A table of crystals of space group P-3m1 with their mean nearest-neighbour distance and Debye temperature

Here are 9 crystals of space group P-3m1. For each one the table gives the mean nearest-neighbour distance and Debye temperature. These are calculated values, from PET-OMat-S runs in UPET.

```
crystal	mean nearest-neighbour distance (Å)	elastic Debye temperature (K)
MnPtTe2	2.832	148
Sc3CoCu2	2.739	360
MgPb2Te2Se	3.061	185
AlWN2	2.069	678
TaNb2C3	2.234	604
Al3Fe2Ni	2.465	629
ZrHfN2	2.271	534
Ni2SeS	2.429	210
HfTiN2	2.226	537
```

AlWN2 has the highest Debye temperature in the table, at 678 K. MnPtTe2 has the lowest Debye temperature, at 148 K. On the whole, a crystal with a larger mean nearest-neighbour distance has a lower Debye temperature. This is a tendency, not a law. Al3Fe2Ni and ZrHfN2 break the pattern. With 2.465 Å against 2.271 Å, Al3Fe2Ni has the larger mean nearest-neighbour distance. Its Debye temperature of 629 K is higher than the 534 K of ZrHfN2. Take the averages. The 3 crystals that contain nitrogen come to 583 K in Debye temperature, and the rest to 356 K. With 2.465 Å and 2.429 Å, Al3Fe2Ni and Ni2SeS are nearly level in mean nearest-neighbour distance. In Debye temperature they differ clearly: 629 K against 210 K.